We calculated the defect formation energy, outward shift of the neighbours and maximum shift of a host atom of 11 point defects in crystals that contain calcium with MACE-MPA-0 in MACE 0.3.16. The results are collected in the table.

| crystal | crystal structure | defect | defect formation energy (eV) | mean outward shift of neighbours (Å) | max. shift of a host atom (Å) |
|---|---|---|---|---|---|
| Ca3ZnCu2O6 | P2/m | Zn-on-Cu antisite, cell of 24 atoms | −0.839 | 0.04 | 0.05 |
| Sr2CaO3 | P-3m1 | Ca-on-Sr antisite, −2.4% biaxial strain in the (0001) plane, cell of 24 atoms | −0.455 | −0.06 | 0.06 |
| CaZn2Sb2 | P-3m1 | Ca vacancy, cell of 29 atoms | 2.712 | −0.06 | 0.09 |
| CaAg | Cmcm | Ca vacancy, cell of 23 atoms | 1.869 | 0.03 | 0.12 |
| SrCaCu10 | P6/mmm | Cu vacancy (site 1 of 3), cell of 35 atoms | 0.745 | −0.02 | 0.15 |
| Ca6HfO8 | Fm-3m | Ca vacancy, cell of 29 atoms | 7.492 | 0.14 | 0.16 |
| CaSO4 | Cmcm | Ca vacancy, cell of 47 atoms | 8.993 | 0.08 | 0.17 |
| CaPtO3 | Cmcm | Ca-on-Pt antisite, cell of 30 atoms | −3.387 | 0.17 | 0.20 |
| Ca2Si | Pnma | Ca vacancy (3-fold site), cell of 23 atoms | 1.913 | 0.14 | 0.27 |
| CaBe2Ge2 | P4/nmm | Ge-on-Be antisite (5-fold site), cell of 30 atoms | 1.043 | 0.18 | 0.31 |
| CsCaH3 | R-3m | Ca vacancy, −1% biaxial strain in the (111) plane, cell of 44 atoms | 5.369 | 0.30 | 0.42 |

- Crystals with a larger maximum shift of a host atom mostly have a larger outward shift of the neighbours as well.
- The Ca vacancy in CaZn2Sb2 and the Zn-on-Cu antisite in Ca3ZnCu2O6 run against this tendency. The maximum shift of a host atom is 0.09 Å for the Ca vacancy in CaZn2Sb2 and 0.05 Å for the Zn-on-Cu antisite in Ca3ZnCu2O6, but the outward shift of the neighbours of the Ca vacancy in CaZn2Sb2, −0.06 Å, is smaller than that of the Zn-on-Cu antisite in Ca3ZnCu2O6, 0.04 Å.
- Averaged over the 5 crystals that contain oxygen, the maximum shift of a host atom is 0.13 Å, compared with 0.23 Å for the rest.